# Results for crystals of two elements: density of states near the Fermi level, degree of spin polarisation near the Fermi level and maximum atomic spin moment

This entry gives the calculated density of states near the Fermi level, degree of spin polarisation near the Fermi level and maximum atomic spin moment for 9 crystals of two elements, obtained with RPBE in SIESTA. A separate method, PBE, supplies the relaxed crystal structures used here. The formula gives the mean atomic mass directly. It is not an outcome of the calculations.

| crystal | structure | DOS within 0.2 eV of the Fermi level (states/eV per atom) | mean atomic mass (u) | degree of spin polarisation (%) | max. spin moment of an atom (μB) |
|---|---|---|---|---|---|
| VO2 | I4_1/amd | 0.7 | 28 | 100 | 1.08 |
| MnSi | P2_13 | 0.6 | 42 | 53 | 1.02 |
| YNi5 | P6/mmm | 1.0 | 64 | 39 | 0.36 |
| FeGe | P6/mmm | 0.8 | 64 | 37 | 1.46 |
| Cr3Se4 | C2/m | 0.3 | 67 | 100 | 3.46 |
| InNi3 | Cu3Au type | 1.0 | 73 | 58 | 0.26 |
| LuNi5 | P6/mmm | 1.0 | 78 | 40 | 0.39 |
| CoAg3 | P-6m2 | 0.7 | 96 | 59 | 1.87 |
| CrAu4 | I4/m | 0.4 | 168 | 22 | 3.78 |

The mean density of states near the Fermi level is 1.0 states/eV per atom for the 3 crystals that contain nickel and 0.6 states/eV per atom for all other entries. A higher density of states near the Fermi level generally goes along with a smaller maximum atomic spin moment in this table, although the trend is not strict. FeGe runs against this trend. Its density of states near the Fermi level is higher than that of MnSi (0.8 states/eV per atom against 0.6 states/eV per atom), yet its maximum atomic spin moment is larger (1.46 μB against 1.02 μB).